### Electron affinity and band gap of films with (001) faces from calculation

We calculated the electron affinity and band gap of 9 films with (001) faces with PW91 as implemented in SIESTA, and the table that follows reports the values obtained.

```
crystal	crystal structure	film	electron affinity (eV)	band gap (eV)
TiO2(001)	P4_2/mnm	5.9 Å	4.1	2.66
GaN(001)	–	8 Å, Ga at the surface	4.4	0.16
Lu2Sc2SeO5(001)	–	12 Å, Se at the surface	4.4	0.44
Lu2Sc2SO5(001)	–	12 Å, S at the surface	4.1	1.59
MgO(001)	rock salt	4.2 Å	1.6	3.60
LuScO3(001)	–	12 Å, O at the surface	2.1	3.87
Mg2ZnO3(001)	Immm	9.1 Å	2.7	1.38
BaO2(001)	I4/mmm	6.9 Å	1.6	2.62
ZnS2(001)	Pa-3	6.0 Å	3.7	1.54
```

A general tendency emerges from the data, in that a smaller band gap is usually found in crystals with a larger electron affinity. Not all crystals follow the trend, as TiO2(001) and Mg2ZnO3(001) show. The electron affinity is larger for TiO2(001) (4.1 eV versus 2.7 eV), but the band gap of TiO2(001), 2.66 eV, is larger than that of Mg2ZnO3(001), 1.38 eV. The calculated band gap reaches its largest value for LuScO3(001), namely 3.87 eV, and its smallest for GaN(001), namely 0.16 eV.